Using VASP with PBE, I obtained volume per atom and density for 8 crystals of two elements. These are listed in the table. The mean atomic mass is not a result of the calculations. It follows directly from the formula.

| crystal | mean atomic mass (u) | volume per atom (Å³) | density (g/cm³) |
|---|---|---|---|
| OsH (WC type) | 95.6 | 9.0 | 17.7 |
| PtGe (R3m) | 133.9 | 16.7 | 13.3 |
| Ru4B (C2/m) | 83.0 | 12.2 | 11.3 |
| Ta2S (P4/mmm) | 131.3 | 19.8 | 11.0 |
| BiBr2 (I4/mmm) | 122.9 | 32.5 | 6.3 |
| Zn3P (Cu3Au type) | 56.8 | 15.6 | 6.0 |
| GaAs (P4_2/mmc) | 72.3 | 24.6 | 4.9 |
| RbBr (Immm) | 82.7 | 43.0 | 3.2 |

The density and the volume per atom tend to move in opposite directions: a higher density usually comes with a smaller volume per atom. Ta2S and Zn3P are an exception. Ta2S has the higher density (11.0 g/cm³ against 6.0 g/cm³). Yet its volume per atom is larger, at 19.8 Å³ against 15.6 Å³. Ta2S has the larger volume per atom but is still denser than Zn3P. The reason is the mass: its atoms weigh 131.3 u on average, against 56.8 u for Zn3P, and density is mean atomic mass divided by volume per atom. Of all the crystals, RbBr has the largest volume per atom, at 43.0 Å³, and OsH has the smallest, at 9.0 Å³.

Volumes from PBE usually come out slightly larger than measured, which makes the densities slightly too low.